### Calculated refractive index and band gap of crystals that contain aluminium

For 7 crystals that contain aluminium, the refractive index and band gap were calculated with AK13 in VASP. The values are given below. Geometries: relaxed earlier with PBEsol. The column of mean atomic mass was obtained from the formula alone.

```
crystal	structure	mean atomic mass (u)	long-wavelength refractive index	band gap (eV)
Al2InBN4	P3m1	29.5	2.299	1.7
Al2GaInN4	P3m1	36.8	2.238	1.9
YAl2InN4	P3m1	39.2	2.292	2.3
ScAl2InN4	P3m1	33.7	2.273	2.4
Li3AlGa2O6	C2/m	23.6	1.768	5.8
Li3Al2GaO6	C2/m	20.0	1.720	6.6
LiAlO2	R-3m	16.5	1.673	8.2
```

As a rule, the band gap falls as the refractive index rises in this table. Against the tendency, the band gap of YAl2InN4 is larger than that of Al2GaInN4 (2.3 eV against 1.9 eV), although YAl2InN4 has the higher refractive index (2.292 against 2.238). A mean refractive index of 2.276 is found for the 4 crystals that contain indium, against 1.720 for the rest. Refractive index: maximum for Al2InBN4 (2.299), minimum for LiAlO2 (1.673).